The table we put together listed the electron affinity, minimum direct gap, ionisation energy and surface energy of 17 films that contain chlorine, all calculated with PBEsol in GPAW 26.7.0.

| crystal | crystal structure | film | electron affinity (eV) | minimum direct gap (eV) | ionisation energy (eV) | surface energy (J/m²) |
|---|---|---|---|---|---|---|
| TlBiCl4(010) | Cmmm | 10.1 Å | 4.639 | 1.96 | 6.55 | 0.03 |
| CsLi2Cl3(110) | Cmcm | 21.9 Å | 1.629 | 5.33 | 6.96 | 0.09 |
| Mg2AsCl(11-20) | R3m | 8.7 Å | 4.401 | 0.92 | 5.29 | 0.30 |
| CdBiS2Cl(001) | Pnma | 18.8 Å | 4.106 | 0.95 | 5.05 | 0.47 |
| CsMgCl3(10-10) | P6_3/mmc | 6.2 Å | 1.095 | 5.13 | 6.22 | 0.11 |
| RbK2Cl3(010) | Immm | 6.4 Å | 1.225 | 4.92 | 6.15 | 0.12 |
| Cs5Br4Cl(100) | I4/m | 16.9 Å | 1.384 | 4.08 | 5.47 | 0.13 |
| PbClF(100) | P4/nmm | 4.1 Å | 3.294 | 3.81 | 7.01 | 0.21 |
| Rb2TiCl6(111) | Fm-3m | 22.8 Å | 4.468 | 2.17 | 6.62 | 0.07 |
| Rb2PdCl6(111) | Fm-3m | 22.8 Å | 5.420 | 1.26 | 6.66 | 0.08 |
| CsAgCl2(001) | Cmcm | 8.3 Å | 2.695 | 2.71 | 5.41 | 0.15 |
| NaAgBrCl(11-20) | R3m | 6.1 Å | 2.799 | 2.52 | 5.28 | 0.25 |
| PbCl2(100) | Pnma | 7.5 Å | 2.949 | 2.81 | 5.71 | 0.43 |
| Rb4HCl3(110) | P4/mmm | 9.7 Å | 0.945 | 3.17 | 3.86 | 0.11 |
| NaCl(110) | rock salt | 15.8 Å | 1.868 | 4.38 | 6.25 | 0.35 |
| Na2BrCl(110) | P4/mmm | 11.5 Å | 1.964 | 4.61 | 6.57 | 0.14 |
| K5Br2Cl3(100) | Immm | 9.0 Å | 1.549 | 4.20 | 5.75 | 0.26 |

Looking down the minimum direct gap column, CsLi2Cl3(110) came out on top with 5.33 eV, while Mg2AsCl(11-20) was at the other end with 0.92 eV. When we lined up electron affinity against minimum direct gap, the crystals with a larger electron affinity mostly had a smaller minimum direct gap, though not in every case. One exception was CsLi2Cl3(110) against Rb4HCl3(110). CsLi2Cl3(110) had the larger electron affinity (1.629 eV against 0.945 eV), yet its minimum direct gap was larger, 5.33 eV against 3.17 eV. When we split the table, the 4 crystals that contain caesium averaged a minimum direct gap of 4.31 eV and the rest one of 2.90 eV.